# Calculated values of elastic constant C44, elastic constant C11, formation energy and elastic constant C12, crystals of space group F-43m

The following 11 crystals of space group F-43m were calculated with PBE in the unnamed code. The table gives their elastic constant C44, elastic constant C11, formation energy and elastic constant C12.

| crystal | C44 (GPa) | C11 (GPa) | formation energy (eV/atom) | C12 (GPa) |
|---|---|---|---|---|
| MgTiTlAg | 46 | 99 | 0.061 | 65 |
| MgHfTlAg | 40 | 107 | 0.047 | 65 |
| NiCuAgSn | 58 | 124 | 0.016 | 112 |
| InNiCu2 | 69 | 126 | 0.003 | 126 |
| MgZrTlAg | 40 | 101 | -0.043 | 66 |
| Na2CdGe | 17 | 43 | -0.098 | 23 |
| Na2CdPb | 17 | 29 | -0.163 | 21 |
| Mn2CoSi | 152 | 290 | -0.373 | 179 |
| Li2CdPt | 34 | 68 | -0.462 | 65 |
| BaNaTiBiO6 | 52 | 259 | -2.038 | 71 |
| CsLiCrO4 | 19 | 42 | -2.089 | 29 |

No consistent trend links the formation energy to the elastic constant C44 across these crystals. At 0.061 eV/atom, the formation energy of MgTiTlAg is the highest in the set. The formation energy of CsLiCrO4, -2.089 eV/atom, is the lowest.